Calculations with r2SCAN in the unnamed code yield the maximum atomic spin moments of the 15 crystals of three elements in the table. The calculations start from structures relaxed earlier with PBEsol. The column of mean atomic mass is derived from the formula rather than calculated.

| crystal | max. spin moment of an atom (μB) | mean atomic mass (u) |
|---|---|---|
| VCrO4 (Pmn2_1) | 1.895 | 28 |
| Mn2CrSe3 (C2/m) | 4.094 | 66 |
| GdZnTl (P6_3/mmc) | 7.270 | 142 |
| InFe3Ir4 (Pmmm) | 3.396 | 131 |
| RuWO5 (I4mm) | 0.746 | 52 |
| Na2IrO3 (C2/m) | 0.451 | 48 |
| Co3Ag3Sb2 (P4mm) | 2.038 | 93 |
| CoRu2Sn (Pm-3m) | 2.398 | 95 |
| FeSeO4 (Cmcm) | 3.259 | 33 |
| Ti5VO10 (Amm2) | 1.653 | 28 |
| MgCoO2 (R-3m) | 2.571 | 29 |
| Eu6InAg (P-6m2) | 7.154 | 142 |
| Cd3CoO4 (Pm) | 2.423 | 58 |
| Cr2CdTe4 (spinel) | 3.092 | 104 |
| Cr3RuAs4 (P2/m) | 2.820 | 70 |

Of the crystals listed, GdZnTl has the largest maximum atomic spin moment, at 7.270 μB, and Na2IrO3 the smallest maximum atomic spin moment, at 0.451 μB. Crystals with a higher mean atomic mass tend to have a larger maximum atomic spin moment as well. The tendency does not hold for Co3Ag3Sb2 and FeSeO4: the mean atomic mass of Co3Ag3Sb2 is higher (93 u against 33 u), but its maximum atomic spin moment, 2.038 μB, is smaller than that of FeSeO4, 3.259 μB. The mean maximum atomic spin moment is 1.857 μB for the 7 crystals that contain oxygen and 4.033 μB for all others.